**The density, lattice parameter c, formation energy and mean nearest-neighbour distance of crystals of space group P-62m from calculation**

Using UPET and PET-OMAD-S+D3(BJ), we determined the density, lattice parameter c, formation energy and mean nearest-neighbour distance of 8 crystals of space group P-62m. The table summarizes these results.

```
crystal      density (g/cm³)  c (Å)  formation energy (eV/atom)  mean nearest-neighbour distance (Å)
Ca3Ag3Sb2As              6.5  4.357                       −0.77                               2.8193
Ca3Ag3AsP2               5.7  4.125                       −0.86                               2.6973
Mg4AsBr5                 3.5  5.341                       −1.31                               2.5898
Mg4AsBr3Cl2              3.2  5.325                       −1.40                               2.5401
Mg4AsCl5                 2.4  5.065                       −1.50                               2.4836
ScB5N6                   2.7  5.969                       −1.08                               1.5020
GaB5N6                   3.1  6.312                       −1.04                               1.4863
AlB5N6                   2.5  6.262                       −1.16                               1.4816
```

The highest density in the table was found for Ca3Ag3Sb2As, at 6.5 g/cm³, and the lowest for Mg4AsCl5, at 2.4 g/cm³. Crystals with a higher density mostly showed a larger mean nearest-neighbour distance as well. The comparison of GaB5N6 with Mg4AsCl5 ran counter to this: a density of 3.1 g/cm³ against 2.4 g/cm³ came with a mean nearest-neighbour distance of 1.4863 Å against 2.4836 Å, so the mean nearest-neighbour distance of GaB5N6 was smaller. Averaged over the 3 crystals that contain boron, the density was 2.8 g/cm³. The remaining crystals averaged 4.3 g/cm³.